I ran PET-OMAD-S calculations in UPET for 9 point defects in crystals that contain yttrium, and the table gives the distance to the site's neighbours and change in volume per atom that came out of them.

| crystal | crystal structure | defect | mean distance to neighbours (Å) | change in volume (%) |
|---|---|---|---|---|
| YScIn2N4 | Cm | 12.5% Pb | 2.43 | 1.361 |
| YB6 | Pm-3m | 16.7% C | 1.62 | -3.796 |
| Y3Pd4 | R-3 | 6.25% Au | 2.95 | 0.564 |
| YOs2 | P6_3/mmc | 25% Sc | 3.11 | -1.790 |
| LuYN2 | P-3m1 | 16.7% S | 2.73 | 7.072 |
| YSc2Al2N5 | R3m | 6.67% C | 2.28 | 0.857 |
| YScAlN3 | P3m1 | 16.7% Se | 2.73 | 10.796 |
| YRh2 | cubic Laves | 25% La | 3.16 | 1.883 |
| YScGaAu | P-43m | Ti-doped, cell of 32 atoms | 2.75 | -1.746 |

The change in volume per atom ranges from -3.796 % for YB6 with 16.7% C to 10.796 % for YScAlN3 with 16.7% Se. As far as this table goes, the change in volume per atom does not follow the distance to the site's neighbours in any recognisable way. If I take the 4 crystals that contain nitrogen, their changes in volume per atom average 5.021 %. For the rest of the table the average is -0.977 %. LuYN2 with 16.7% S and Ti-doped YScGaAu have nearly the same distance to the site's neighbours, 2.73 Å and 2.75 Å, but clearly different changes in volume per atom: 7.072 % and -1.746 %.